**Calculated lattice parameter a, melting point and estimated Vickers hardness for crystals with the zinc-blende structure**

Logged here are 6 crystals with the zinc-blende structure with their lattice parameter a, melting point and estimated Vickers hardness, computed at the r2SCAN level using VASP. Melting was simulated with a machine-learned potential, and the result corrected to r2SCAN.

| crystal | a (Å) | melting point (K) | estimated Vickers hardness (GPa) |
|---|---|---|---|
| AlSb | 6.18 | 1394.18 | 4.9 |
| InAs | 6.11 | 1287.58 | 4.3 |
| InP | 5.90 | 1345.92 | 5.3 |
| AlAs | 5.68 | 1950.97 | 6.8 |
| AlP | 5.47 | 2243.59 | 7.9 |
| BP | 4.53 | 2501.09 | 26.5 |

Of the crystals listed, BP has the highest estimated Vickers hardness, at 26.5 GPa, whilst InAs has the lowest, at 4.3 GPa. Taken across the table, the crystals with the higher estimated Vickers hardness mostly show the higher melting point too. Compare InP and AlSb. Although InP has the higher estimated Vickers hardness (5.3 GPa, with 4.9 GPa for AlSb), its melting point is lower, at 1345.92 K against 1394.18 K. The estimated Vickers hardness drops steadily down the group in AlP 7.9 GPa, AlAs 6.8 GPa, AlSb 4.9 GPa, the rest of the formula staying the same.